Crystals that contain oxygen: calculated effective hole mass and band gap

Listed below are effective hole mass and band gap for 6 crystals that contain oxygen. None of the values is measured, since all come from PBE calculations in VASP.

```
crystal             hole mass (mₑ)  band gap (eV)
CaTa2O6 (P4_2/mnm)             2.6           2.61
CaZnSn2O6 (R3)                 2.3           1.88
Zr3GeO8 (Pmmm)                 2.2           1.27
Si3GeO8 (C2/m)                 1.3           3.55
Ca2TiSnO6 (R3m)                1.3           3.00
Ca4Bi2O (I4/mmm)               0.2           0.82
```

The table shows no clear relation between the band gap and the effective hole mass. Of the crystals listed, Si3GeO8 has the largest band gap, at 3.55 eV. The smallest band gap belongs to Ca4Bi2O, at 0.82 eV.